We calculated the lattice parameter a and density of 16 crystals of the CsCl type with RPBE. The runs were done in VASP. The table shows the results. Mean atomic mass is fixed by the formula. It is not an output of the calculations.

| crystal | a (Å) | density (g/cm³) | mean atomic mass (u) |
|---|---|---|---|
| PbTe | 4.054 | 8.35 | 167 |
| YHg | 3.767 | 8.99 | 145 |
| PbSe | 3.832 | 8.44 | 143 |
| HfGe | 3.376 | 10.84 | 126 |
| BiS | 3.627 | 8.39 | 121 |
| PbS | 3.700 | 7.84 | 120 |
| InPd | 3.338 | 9.88 | 111 |
| YSb | 3.842 | 6.17 | 105 |
| LiHg | 3.420 | 8.61 | 104 |
| CuPd | 3.046 | 9.99 | 85 |
| RuSi | 2.947 | 8.38 | 65 |
| AlNi | 2.915 | 5.74 | 43 |
| TiAl | 3.211 | 3.75 | 37 |
| ScAl | 3.411 | 3.01 | 36 |
| NaCl | 3.591 | 2.10 | 29 |
| LiF | 2.598 | 2.46 | 13 |

Crystals with a larger lattice parameter a mostly have a higher mean atomic mass. Compare NaCl and CuPd. NaCl has a larger lattice parameter a, 3.591 Å against 3.046 Å. Yet its mean atomic mass is lower, 29 u against 85 u. Compare HfGe (lattice parameter a 3.376 Å) with ScAl (lattice parameter a 3.411 Å). The lattice parameter a is nearly the same. The mean atomic mass is not: 126 u against 36 u. Measured volumes are usually a little smaller than those from RPBE. So RPBE densities are slightly too low.